The table below lists 8 films that contain titanium. For each crystal it gives the surface energy, mean nearest-neighbour distance and work function. All values were calculated with r2SCAN in the unnamed plane-wave code.

| crystal | crystal structure | film | surface energy (J/m²) | mean nearest-neighbour distance (Å) | work function (eV) |
|---|---|---|---|---|---|
| TiN(110) | rock salt | 13.4 Å | 2.95 | 2.059 | 2.956 |
| Ti2N(001) | rutile | 6.1 Å | 2.87 | 1.971 | 3.101 |
| Ti4CO(110) | I4_1md | 9.9 Å | 2.85 | 2.067 | 3.382 |
| Ti3Ga(0001) | P6_3/mmc | 11.5 Å | 2.11 | 2.779 | 4.142 |
| TiSi2(010) | Immm | 5.1 Å | 1.95 | 2.580 | 4.273 |
| HfTiSi4(110) | F222 | 4.3 Å | 1.92 | 2.459 | 3.605 |
| Hf2TiC3(110) | I4/mmm | 9.1 Å | 1.78 | 2.199 | 4.087 |
| TiRuO4(010) | Cmmm | 9.9 Å | 0.75 | 1.910 | 5.896 |

The work function is largest for TiRuO4(010). Its value is 5.896 eV. The work function is smallest for TiN(110). Its value is 2.956 eV. Now compare the work function with the surface energy. Crystals with a larger work function mostly have a lower surface energy. This is a tendency, not a strict rule. Be careful with this trend. For Ti3Ga(0001), the work function is 4.142 eV and the surface energy is 2.11 J/m². For HfTiSi4(110), the work function is 3.605 eV and the surface energy is 1.92 J/m². Here the larger work function comes with a surface energy that is higher.